## Calculated density, volume per atom and formation energy of crystals of space group Immm

The density, volume per atom and formation energy of 8 crystals of space group Immm appear in the table that follows. They come from calculations with PBE+D3(BJ), carried out in VASP. We should add that the mean atomic mass comes from the formula of each crystal rather than from the calculations.

| crystal | density (g/cm³) | volume per atom (Å³) | mean atomic mass (u) | formation energy (eV/atom) |
|---|---|---|---|---|
| Rb2CdI3Cl | 4.10 | 40.449 | 99.93 | −1.4372 |
| Rb2CdICl3 | 3.40 | 36.045 | 73.80 | −1.5759 |
| IrP4 | 7.07 | 14.852 | 63.22 | 0.0456 |
| TaGaF5 | 4.07 | 20.135 | 49.38 | −2.1790 |
| TaInF5 | 4.69 | 19.759 | 55.82 | −2.1002 |
| CoP4 | 4.36 | 13.938 | 36.57 | −0.0089 |
| Sb2Te3 | 6.81 | 30.533 | 125.26 | −0.0115 |
| RuCl2O | 4.25 | 18.380 | 46.99 | −0.8245 |

The largest volume per atom in the table belongs to Rb2CdI3Cl, at 40.449 Å³, and the smallest to CoP4, at 13.938 Å³. The mean atomic mass and the volume per atom broadly rise together: the crystals with a higher mean atomic mass are, for the most part, those with a larger volume per atom. Compare IrP4 with TaGaF5. The mean atomic mass of IrP4 is higher (63.22 u against 49.38 u), while its volume per atom is smaller (14.852 Å³ against 20.135 Å³). Taking the 3 crystals that contain chlorine on their own, we find a mean volume per atom of 31.625 Å³. For the remainder the mean is 19.843 Å³.